# Calculated density of states near the Fermi level and degree of spin polarisation near the Fermi level of crystals that contain palladium

Calculations with TPSS in VASP were carried out for 15 crystals that contain palladium, and the resulting density of states near the Fermi level and degree of spin polarisation near the Fermi level are collected below. The geometries were taken from an earlier relaxation with PBEsol. The column of mean atomic mass is derived from the chemical formula alone.

```
crystal       structure  DOS within 0.2 eV of the Fermi level (states/eV per atom)  degree of spin polarisation (%)  mean atomic mass (u)
MnPd2Ge         Heusler                                                        0.5                              9.9                 85.10
Fe2Pd3Pt3          P4mm                                                        0.9                             39.1                127.02
Fe3Pd2           I4/mmm                                                        0.7                             42.5                 76.08
FeCoNiPd           Pmmm                                                        0.5                             43.7                 69.97
MnFeNi3Pd3        P-4m2                                                        0.7                             45.2                 75.77
FePd3        Cu3Au type                                                        0.8                             48.1                 93.78
MnFePdPt           Pmmm                                                        1.0                             51.5                103.07
Fe2Ni2PdPt3        Pmmm                                                        0.8                             54.4                115.09
Fe3PdN            Pm-3m                                                        0.8                             64.0                 57.59
FePd              P-3m1                                                        0.9                             66.3                 81.13
CoPd3        Cu3Au type                                                        1.6                             68.4                 94.55
NiPd              P-3m1                                                        1.8                             73.5                 82.56
CoNi2Pd            Pmm2                                                        1.3                             77.9                 70.68
CoNi2Pd3           Amm2                                                        1.4                             78.0                 82.60
CoNi6Pd            Pmm2                                                        1.6                             78.6                 64.69
```

The highest degree of spin polarisation near the Fermi level in the table is found for CoNi6Pd (78.6 %), the lowest for MnPd2Ge (9.9 %). Crystals with a higher density of states near the Fermi level tend to have a higher degree of spin polarisation near the Fermi level as well, though not without exceptions. The tendency does not hold for Fe2Pd3Pt3 compared with MnFeNi3Pd3. With density of states near the Fermi level values of 0.9 states/eV per atom and 0.7 states/eV per atom, their degrees of spin polarisation near the Fermi level are 39.1 % and 45.2 %, so the degree of spin polarisation near the Fermi level of Fe2Pd3Pt3 is lower.